**Calculated outward shift of the neighbours, gap between filled and empty levels and maximum shift of a host atom for point defects in crystals that contain oxygen**

We calculated the outward shift of the neighbours, gap between filled and empty levels and maximum shift of a host atom of 8 point defects in crystals that contain oxygen with PBEsol+D3(BJ) in SIESTA. The table gives the values.

```
crystal,crystal structure,defect,mean outward shift of neighbours (Å),gap between filled and empty levels (eV),max. shift of a host atom (Å)
La2Sn2O7,Fd-3m,"O vacancy (next to 4 La), cell of 43 atoms",0.01,0.000,0.0
MgO,Pm-3n,"O vacancy, cell of 23 atoms",-0.01,2.055,0.1
Li2O,antifluorite,"O vacancy, cell of 47 atoms",0.06,2.229,0.1
LiO,P6_3/mmc,"Li vacancy (site 2 of 2), cell of 31 atoms",0.00,0.000,0.1
Si3SnO8,Cmmm,"O vacancy (next to 3 Si), cell of 23 atoms",-0.02,2.170,0.1
Li6PBrO5,F-43m,"P vacancy, cell of 51 atoms",-0.18,0.000,0.2
MgZnO2,R3m,"O vacancy (next to 3 Mg and 1 Zn), cell of 27 atoms",-0.09,2.099,0.3
Zn5CdO6,R3,"O vacancy (site 3 of 4), cell of 23 atoms",-0.21,1.297,0.4
```

Comparing the gap between filled and empty levels with the outward shift of the neighbours gave no clear pattern for the crystals in the table.